# Crystals that contain phosphorus and their computed maximum zone-centre phonon frequency without LO shift, formation energy and minimum optical phonon frequency

We computed maximum zone-centre phonon frequency without LO shift, formation energy and minimum optical phonon frequency with PBEsol in Quantum ESPRESSO 7.5 for 10 crystals that contain phosphorus, and the table gives the results. The mean atomic mass in the table is not a calculated result: it follows directly from the chemical formula.

```
crystal    structure  max. phonon at Γ, no LO shift (cm⁻¹)  mean atomic mass (u)  formation energy (eV/atom)  min. optical phonon at Γ (cm⁻¹)
Li2AlPTe      P4/mmm                                439.96                    40                       −0.53                            −42.7
B4PN3           P3m1                               1123.10                    15                       −0.73                            217.0
AlGa2P2N          Cm                                663.12                    40                       −0.47                            109.5
CdP2O6         P-31m                                880.75                    30                       −1.95                            140.5
MoP2            C2/m                                478.97                    53                       −0.62                            186.1
Al2InAsP2       Imm2                                430.17                    51                       −0.41                             76.8
Ga2InSbP2      I-4m2                                328.99                    73                       −0.20                             59.3
LiZnPS4          I-4                                545.10                    33                       −0.69                             80.0
InBSbP          P3m1                                657.78                    70                        0.15                             54.3
P3N5            Imm2                               1165.00                    20                       −0.41                            249.2
```

For the formation energy, the extremes are InBSbP (0.15 eV/atom) and CdP2O6 (−1.95 eV/atom). If you compare crystals two at a time, the one with the higher mean atomic mass mostly also has the higher formation energy. The tendency does not hold for MoP2 and P3N5. The mean atomic mass is 53 u for MoP2 and 20 u for P3N5, while the formation energy is −0.62 eV/atom and −0.41 eV/atom respectively, so the formation energy of MoP2 is lower. Among the crystals that contain indium, 3 in number, the mean formation energy is −0.15 eV/atom. For the other crystals it is −0.77 eV/atom.

Negative numbers in this table are not errors. They stand for imaginary frequencies, and an imaginary frequency shows that the structure is not stable in the form given.